# Results for crystals of space group P4/mmm: elastic constant C44 and elastic constant C12

Using UPET 0.3.1 at the PET-OMat-S level, we calculated the elastic constant C44 and elastic constant C12 of 11 crystals of space group P4/mmm. The results are tabulated below. The calculations do not produce the mean atomic mass, which is determined by the formula of each crystal.

| crystal | C44 (GPa) | mean atomic mass (u) | C12 (GPa) |
|---|---|---|---|
| Mg2Mn6CN | 59.90 | 40.4 | 50 |
| Mn6Ga2CN | 62.22 | 49.5 | 83 |
| TaCrC2 | 122.45 | 64.2 | 189 |
| NbGaCo2 | 97.27 | 70.1 | 139 |
| GaPb2SbO6 | 69.31 | 70.2 | 93 |
| Mn2ZnAg | 64.78 | 70.8 | 46 |
| Ti2RhRu | 66.23 | 74.9 | 143 |
| Co2IrRu | 195.15 | 102.8 | 136 |
| TiRu2W | 120.96 | 108.5 | 147 |
| SrHfBiSb5 | 9.44 | 135.5 | 54 |
| TaW2Mo | 84.29 | 161.1 | 215 |

- The elastic constant C12 and the elastic constant C44 broadly move together: crystals with a higher elastic constant C12 mostly show a higher elastic constant C44.
- For TaW2Mo and Co2IrRu the pattern is reversed: TaW2Mo has the higher elastic constant C12 (215 GPa vs 136 GPa) but the lower elastic constant C44 (84.29 GPa vs 195.15 GPa).
- SrHfBiSb5 and Mn2ZnAg provide a further counter-example. The elastic constant C12 is higher for SrHfBiSb5 than for Mn2ZnAg, at 54 GPa and 46 GPa respectively, whereas the elastic constant C44 of SrHfBiSb5 (9.44 GPa) is lower than that of Mn2ZnAg (64.78 GPa).